Computed work function and net spin moment per atom of films with (010) faces

This table gives calculated values of the work function and net spin moment per atom for 15 films with (010) faces. The calculations used PBEsol and were carried out in GPAW.

| crystal | crystal structure | film | work function (eV) | net moment per atom (μB) |
|---|---|---|---|---|
| Mn2Fe3Co5(010) | – | 10 Å, Mn at the surface | 4.95 | 2.24 |
| CoNiB(010) | Ima2 | 7.4 Å | 4.45 | 0.26 |
| NaMnH4(010) | Cmmm | 10.2 Å | 4.54 | 0.47 |
| NbMn(010) | – | 11 Å, Mn at the surface | 4.53 | 0.36 |
| MnMo(010) | Cmmm | 4.2 Å | 4.64 | 0.50 |
| Co2Ni3Si5(010) | – | 8 Å, Co at the surface | 4.98 | 0.06 |
| MgFeF4(010) | Cmmm | 10.3 Å | 4.47 | 0.67 |
| FeMo(010) | Cmme | 6.3 Å | 4.73 | 1.03 |
| FeCo2NiB4(010) | – | 8 Å, Ni at the surface | 5.17 | 0.12 |
| CrSb2(010) | Pnnm | 16.9 Å | 4.61 | 0.88 |
| VGeSn(010) | Fdd2 | 11.2 Å | 4.34 | 0.23 |
| FeTe2(010) | Pnnm | 6.2 Å | 4.78 | 0.59 |
| Ir3Ru3Se2O10(010) | – | 10 Å, Se at the surface | 5.16 | 0.02 |
| FeNiB(010) | Ima2 | 7.5 Å | 4.05 | 0.81 |
| TaCrO4(010) | Cmmm | 9.8 Å | 5.34 | 0.50 |

The values given here reveal no systematic dependence of the net spin moment per atom on the work function.